Table of density, formation energy and lattice parameter a, crystals of space group P3m1 that contain carbon

Calculated values of density, formation energy and lattice parameter a follow for 9 crystals of space group P3m1 that contain carbon. Method: LDA. Program: GPAW 26.7.0. Mean atomic mass comes from the chemical formula, not from the calculations.

```
crystal     density (g/cm³)  formation energy (eV/atom)  mean atomic mass (u)   a (Å)
NbSi7C8                3.77                      -0.146                 24.10  3.0864
Ti2Cr2SiC3             5.46                      -0.448                 32.98  2.9314
Ti3Mo3C2N4             7.33                      -1.057                 42.63  2.8753
Zr3Mo3C2N4             8.16                      -0.923                 53.46  2.9760
Si3Ge2PbC2             6.00                       0.266                 57.59  3.1550
Ge11C                  5.46                       0.242                 67.58  3.8711
GeSn4C3                6.75                       0.768                 72.94  3.6411
Hf3Mo3C2N4            11.64                      -0.927                 75.28  2.9643
WMoC                  13.41                      -0.104                 97.27  3.0110
```

Sorting by formation energy roughly sorts by lattice parameter a too. A higher formation energy mostly means a larger lattice parameter a. Compare Ti2Cr2SiC3 and Zr3Mo3C2N4. Formation energy: -0.448 eV/atom and -0.923 eV/atom. Lattice parameter a: 2.9314 Å and 2.9760 Å. So Ti2Cr2SiC3 has the higher formation energy but the smaller lattice parameter a. Mean formation energy: -0.969 eV/atom for the 3 crystals that contain nitrogen, 0.096 eV/atom for the rest.